Log entry: effective electron mass, effective hole mass and minimum direct gap of crystals that contain antimony

The numbers in this table are calculated, not measured: effective electron mass, effective hole mass and minimum direct gap for 8 crystals that contain antimony, from GLLB-SC runs in GPAW. Structures come from an earlier relaxation with PBE.

```
crystal                electron mass (mₑ)  hole mass (mₑ)  minimum direct gap (eV)
Ga8SbP7 (Cm)                         0.17            0.24                     0.68
Al6SbAs5 (P3m1)                      0.34            0.31                     1.51
AlSb (wurtzite)                      0.17            0.25                     1.84
Cs3Sb2Cl9 (P321)                     1.16            1.00                     3.92
Sb4Te5Se (Cm)                        0.16            0.24                     0.60
Li3Sb (Fm-3m)                        0.36            0.32                     3.32
B6Sb (R-3m)                          0.22            0.51                     3.20
TaFeSb (half-Heusler)                0.38            0.97                     2.35
```

In most cases the crystal with the larger minimum direct gap also has the larger effective hole mass. Not every pair follows it. For Li3Sb the minimum direct gap is 3.32 eV and for TaFeSb it is 2.35 eV, but the effective hole mass of Li3Sb (0.32 mₑ) is smaller than that of TaFeSb (0.97 mₑ). The minimum direct gap runs from 0.60 eV for Sb4Te5Se up to 3.92 eV for Cs3Sb2Cl9.